This table lists the mean nearest-neighbour distance, elastic constant C13 and transverse speed of sound of 10 crystals of four elements. All values were calculated with SevenNet-0 in SevenNet.

| crystal | structure | mean nearest-neighbour distance (Å) | C13 (GPa) | transverse speed of sound (km/s) |
|---|---|---|---|---|
| Mg2HgTe2Se | P3m1 | 2.7575 | 26.0 | 1.55 |
| AlGa2InSb4 | R3m | 2.7155 | 30.3 | 1.69 |
| SrAgSCl | P4/nmm | 2.8102 | 33.1 | 1.31 |
| Na2FeCoO4 | P-3m1 | 2.1462 | 38.4 | 2.95 |
| Zn2Cd2SeS3 | P3m1 | 2.4404 | 40.4 | 1.94 |
| SrMoSnO6 | P312 | 2.0402 | 51.0 | 2.45 |
| AlInCo2Cu2 | P3m1 | 2.5517 | 73.2 | 2.31 |
| ScGaAu2O4 | P-3m1 | 2.0733 | 108.1 | 2.05 |
| ZrHfCN | P4/mmm | 2.3167 | 131.4 | 3.60 |
| CoCuPtRu | P4mm | 2.5530 | 190.5 | 1.97 |

Now compare mean nearest-neighbour distance and transverse speed of sound. Crystals with a larger mean nearest-neighbour distance mostly have a lower transverse speed of sound. This is a tendency, not a strict rule. The trend does not hold for every pair. Compare ZrHfCN with SrMoSnO6. The mean nearest-neighbour distance of ZrHfCN is 2.3167 Å, that of SrMoSnO6 is 2.0402 Å. But the transverse speed of sound of ZrHfCN is higher, at 3.60 km/s against 2.45 km/s. For ZrHfCN the transverse speed of sound is 3.60 km/s. No crystal in the table goes above that. For SrAgSCl it is 1.31 km/s, and none goes below.